The table below lists the density of states near the Fermi level, distance to the site's neighbours and change in volume per atom of 7 point defects in crystals that contain tantalum. All values were calculated with PBEsol using VASP 6.6.1.

\begin{tabular}{lrrrrr}
\hline
crystal & crystal structure & defect & DOS within 0.4 eV of the Fermi level (states/eV per atom) & mean distance to neighbours (Å) & change in volume (\%) \\
\hline
TaNb4N5 & Amm2 & 12.5\% Zr & 0.2 & 2.258 & 1.159 \\
TaSiC2 & P3m1 & 25\% In & 0.2 & 2.148 & 2.077 \\
BaTaO3 & R-3m & 25\% La, −2\% biaxial strain in the (111) plane & 0.3 & 2.264 & 6.924 \\
TaNbB2 & Amm2 & 25\% Cl & 0.4 & 2.392 & 9.509 \\
Ta3W4Mo & Pmm2 & 8.33\% Nb & 0.8 & 2.858 & -0.017 \\
TaMo & Cmmm & 25\% Nb & 0.9 & 2.787 & 1.743 \\
TaV2 & cubic Laves & 25\% Sc & 1.5 & 3.005 & 2.182 \\
\hline
\end{tabular}

If we compare the distance to the site's neighbours with the density of states near the Fermi level, we see a general tendency for a larger distance to the site's neighbours to come with a higher density of states near the Fermi level. We should not read too much into this tendency. For Ta3W4Mo with 8.33% Nb the distance to the site's neighbours is 2.858 Å and for TaMo with 25% Nb it is 2.787 Å, so Ta3W4Mo with 8.33% Nb has the larger distance to the site's neighbours. Its density of states near the Fermi level, however, is lower, at 0.8 states/eV per atom against 0.9 states/eV per atom.